Elastic constant C33 and volume per atom in a set of crystals that contain aluminium

We consider 7 crystals that contain aluminium. Their elastic constant C33 and volume per atom were calculated with VASP 6.6.1 at the PBE level and are listed below.

```json
[
  {"crystal": "AlInAs2 (P3m1)", "C33 (GPa)": 119.81, "volume per atom (Å³)": 26.411},
  {"crystal": "SrAlCdSi2 (P3m1)", "C33 (GPa)": 81.14, "volume per atom (Å³)": 24.310},
  {"crystal": "AlGaInP3 (P3m1)", "C33 (GPa)": 146.27, "volume per atom (Å³)": 22.643},
  {"crystal": "TiAlIr2 (P4/mmm)", "C33 (GPa)": 340.11, "volume per atom (Å³)": 14.535},
  {"crystal": "Al2CoNi (I4/mmm)", "C33 (GPa)": 191.47, "volume per atom (Å³)": 11.913},
  {"crystal": "YScAl2O6 (P-3m1)", "C33 (GPa)": 281.09, "volume per atom (Å³)": 11.301},
  {"crystal": "ScAlO3 (R3m)", "C33 (GPa)": 290.61, "volume per atom (Å³)": 10.647}
]
```

The volume per atom and the elastic constant C33 tend to move in opposite directions: where the volume per atom is larger, the elastic constant C33 is usually lower. An exception is TiAlIr2. Its volume per atom of 14.535 Å³ exceeds the 11.301 Å³ of YScAl2O6, but its elastic constant C33, 340.11 GPa, is higher than that of YScAl2O6, 281.09 GPa. The largest volume per atom is found for AlInAs2 and the smallest for ScAlO3. Because volumes from PBE are usually slightly larger than measured values, the densities derived from them are usually slightly too low.